Calculated values: elastic constant C12, elastic constant C44, elastic constant C13 and Young's modulus of crystals of space group I4/mmm

The following table gives calculated elastic constant C12, elastic constant C44, elastic constant C13 and Young's modulus for 13 crystals of space group I4/mmm. The calculations used rigid-ion Morse as implemented in LAMMPS.

| crystal | C12 (GPa) | C44 (GPa) | C13 (GPa) | Young's modulus (GPa) |
|---|---|---|---|---|
| Mg5Zn2O7 | 94.92 | 109.91 | 110.0 | 260 |
| Mg4ZnO5 | 94.80 | 108.41 | 108.5 | 257 |
| Mg4MnO5 | 90.79 | 97.31 | 97.5 | 237 |
| Sr2SiO4 | 103.46 | 51.53 | 116.3 | 143 |
| Ca4ZnO5 | 106.01 | 51.26 | 53.9 | 174 |
| Sr3Al2O6 | 154.11 | 51.04 | 64.4 | 98 |
| Sr2TiO4 | 76.23 | 48.46 | 84.6 | 149 |
| Ba3Sn2O7 | 73.07 | 40.88 | 68.5 | 151 |
| Ba3Zr2O7 | 63.16 | 39.10 | 55.4 | 171 |
| Ba2TiO4 | 75.44 | 30.86 | 72.0 | 117 |
| Ba2SnO4 | 61.75 | 30.43 | 56.3 | 126 |
| Ba2ZrO4 | 53.23 | 29.64 | 46.3 | 141 |
| CaZn2O3 | 94.30 | 20.28 | 80.9 | 131 |

The Young's modulus is highest for Mg5Zn2O7, with 260 GPa, and lowest for Sr3Al2O6, with 98 GPa. A higher elastic constant C44 tends to go with a higher Young's modulus, although not in every case.

Take Sr3Al2O6 and Ba2ZrO4. The elastic constant C44 of Sr3Al2O6 is higher, 51.04 GPa against 29.64 GPa, but its Young's modulus, 98 GPa, is lower than that of Ba2ZrO4, 141 GPa. The 3 crystals that contain magnesium have a mean Young's modulus of 251 GPa. For the others, the mean is 140 GPa.